**Crystals that contain calcium: formation energy, volume per atom and density**

Below are MACE-MPA-0 results for 14 crystals that contain calcium. The calculations were run in MACE 0.3.16 and give the formation energy, volume per atom and density of each crystal.

```
crystal               formation energy (eV/atom)  volume per atom (Å³)  density (g/cm³)
CaBr2 (rutile)                             -2.21                 34.66             3.19
CaMg2 (P6/mmm)                             -0.04                 29.17             1.68
BaCaPb2O6 (P4/mmm)                         -1.72                 15.82             7.22
Ca3ZnO4 (Imm2)                             -2.60                 15.68             3.30
CaTiSeO2 (P3m1)                            -2.52                 15.22             4.34
Ca2LaTaO6 (I4/m)                           -3.16                 14.85             5.55
Ba4CaSn5O15 (P4/mmm)                       -2.31                 14.40             6.56
Ca2GeO4 (P-3m1)                            -2.56                 14.38             3.58
CaLi2Si2O6 (R-3)                           -2.57                 13.78             2.26
Ca2TaSnO6 (P4/mmm)                         -2.58                 13.49             5.86
Ca2Ta2O7 (Fd-3m)                           -3.21                 13.37             6.26
CaTiSnPbO6 (F-43m)                         -2.36                 12.92             6.55
BaCaTi2O6 (I-42m)                          -3.22                 12.39             4.95
CaLi2SiO4 (I-42m)                          -2.82                 10.72             2.83
```

There is a tendency for volume per atom and formation energy to move in the same direction. Crystals with a larger volume per atom mostly show a higher formation energy. Compare Ca2LaTaO6 with CaTiSnPbO6. The volume per atom is 14.85 Å³ for Ca2LaTaO6 and 12.92 Å³ for CaTiSnPbO6. The formation energy, however, is -3.16 eV/atom for Ca2LaTaO6 and -2.36 eV/atom for CaTiSnPbO6, so that of Ca2LaTaO6 is lower. Of all crystals listed, CaMg2 has the highest formation energy (-0.04 eV/atom). BaCaTi2O6 has the lowest formation energy (-3.22 eV/atom).

The calculations do not establish that each crystal can be made. Some of the crystals exist only on paper.